The table below lists the elastic constant C33, shear modulus and elastic constant C12 of 17 crystals that contain vanadium, calculated with PET-OMat-S in UPET. The mean atomic mass in the table is not a calculated result. It follows directly from the formula.

| crystal | C33 (GPa) | shear modulus (GPa) | mean atomic mass (u) | C12 (GPa) |
|---|---|---|---|---|
| KV2SbO8 (R-3) | 70.69 | 24.6 | 32.56 | -0.4 |
| V3Al3As8 (R3) | 63.37 | 12.3 | 59.51 | 41.4 |
| VInGeC (R3m) | 116.83 | 9.0 | 62.60 | 62.3 |
| KVS2 (R3m) | 105.73 | 13.9 | 38.54 | 63.0 |
| V6AlSiC4 (P-6m2) | 370.44 | 141.9 | 34.06 | 81.8 |
| VWB4 (P-6m2) | 593.20 | 218.4 | 46.34 | 110.4 |
| VGaPb2O6 (P4/mmm) | 208.33 | 76.3 | 63.11 | 118.4 |
| TiVMnCo (P4mm) | 291.49 | 78.3 | 53.17 | 122.5 |
| V8Pt (I4/mmm) | 260.38 | 56.2 | 66.96 | 133.1 |
| HfVSiC (P4/mmm) | 454.05 | 69.8 | 67.38 | 135.8 |
| TiV3Cr8 (P-4m2) | 276.57 | 66.9 | 51.39 | 145.5 |
| Zr3V2CN4 (R-3m) | 415.23 | 132.5 | 44.36 | 150.2 |
| V2W (I4/mmm) | 302.89 | 41.2 | 95.24 | 156.6 |
| Ta2VMo3 (P4/mmm) | 337.54 | 51.3 | 116.78 | 159.5 |
| TaVC2 (P3m1) | 249.12 | 59.2 | 63.98 | 206.1 |
| VMnCrAlO6 (R3) | 260.95 | 50.7 | 28.09 | 206.1 |
| Ta3V3N4 (P4mm) | 477.93 | 94.6 | 75.17 | 255.9 |

As a rule, the shear modulus and the elastic constant C33 go up together here, though not in every case. It does not hold for VGaPb2O6 and V2W. Here the crystal with the higher shear modulus, VGaPb2O6 (76.3 GPa against 41.2 GPa), is also the one whose elastic constant C33 is lower (208.33 GPa against 302.89 GPa). The shear modulus ranges from 9.0 GPa for VInGeC up to 218.4 GPa for VWB4.

Keep in mind that these calculations say nothing about whether each crystal can be made. Some are known only from calculations.